Each row gives surface energy, ionisation energy and mean nearest-neighbour distance for one of 14 films with (010) faces. The values come from PBE calculations in Quantum ESPRESSO.

```
crystal        crystal structure    film  surface energy (J/m²)  ionisation energy (eV)  mean nearest-neighbour distance (Å)
SnPb2S3(010)              P2_1/m   4.2 Å                    0.1                     4.8                               2.6803
Ge3TeSeS(010)                 Cm   4.0 Å                    0.2                     5.0                               2.5460
Nb2AsP(010)                   Pc  14.5 Å                    1.9                     4.0                               2.5347
YSc2N3(010)                 Immm   7.0 Å                    1.1                     3.3                               2.2603
LaYO3(010)                P2_1/m   3.8 Å                    0.9                     4.7                               2.1893
MgZnO2(010)                 C2/m   6.1 Å                    1.6                     5.0                               2.0059
ZrHfO4(010)               P2_1/m   3.6 Å                    0.8                     6.2                               1.9906
LuTaO4(010)                 C2/c  10.9 Å                    1.3                     7.2                               1.9301
ZnWO4(010)                  P2/c  17.5 Å                    0.2                     7.2                               1.8822
SnSiO4(010)                 Cmmm  13.0 Å                    1.0                     7.3                               1.8636
VInO4(010)                  P2/c  17.2 Å                    0.4                     6.8                               1.8308
SiGeO4(010)                 Cmmm   9.3 Å                    1.0                     7.5                               1.8141
MgSiN2(010)               Pna2_1  13.0 Å                    1.9                     5.5                               1.8093
Ge2SiN4(010)              P2_1/m   4.6 Å                    2.2                     6.0                               1.7427
```

SiGeO4(010) and YSc2N3(010) mark the two ends of the ionisation energy range. The value is 7.5 eV for SiGeO4(010) and 3.3 eV for YSc2N3(010). A higher ionisation energy tends to go with a smaller mean nearest-neighbour distance. This is a tendency, not a strict rule.

The tendency does not hold for LuTaO4(010) and MgSiN2(010). Here LuTaO4(010) has the higher ionisation energy, 7.2 eV against 5.5 eV, but a larger mean nearest-neighbour distance, 1.9301 Å against 1.8093 Å. Mean ionisation energy: 6.5 eV for the 8 crystals that contain oxygen, 4.8 eV for the rest.